The table lists surface energy and mean nearest-neighbour distance for 16 films that contain tungsten, all computed with SevenNet-l3i5 in SevenNet.

```
crystal         crystal structure    film  surface energy (J/m²)  mean nearest-neighbour distance (Å)
TaW2(001)                    Fmmm   6.8 Å                    3.0                                2.770
NbWGe4(100)                  C2/m  12.5 Å                    0.6                                2.712
NbWMo(11-20)                 P3m1   9.0 Å                    2.5                                2.696
W4Mo(010)                    Fmmm   8.9 Å                    3.1                                2.683
WMo(100)                     Cmmm   7.8 Å                    4.2                                2.671
WSi2(001)                  I4/mmm   7.8 Å                    1.9                                2.661
WMo2(010)                    Fmmm   4.4 Å                    2.6                                2.659
NbWSi2Ge2(100)               C2/m  12.2 Å                    1.0                                2.655
WMoSi4(010)                  Cmmm  11.7 Å                    1.7                                2.632
TiW2(100)                    Fmmm   6.3 Å                    4.0                                2.602
NbW2Mo2(010)                   Cm   4.5 Å                    2.7                                2.599
CrWSi4(100)                  C2/m   7.7 Å                    1.6                                2.548
Ni3W2Si(10-10)           P6_3/mmc   4.1 Å                    3.1                                2.381
WP2(010)                   Cmc2_1  16.6 Å                    0.8                                2.278
WMoN(100)                   I-4m2   8.5 Å                    1.8                                2.055
CrWN2(110)                   I4mm   7.8 Å                    1.7                                1.947
```

I see no consistent link between the mean nearest-neighbour distance and the surface energy in these data. WMo(100) and WMo2(010) have nearly the same mean nearest-neighbour distance (2.671 Å, 2.659 Å) but clearly different surface energy: 4.2 J/m² vs 2.6 J/m².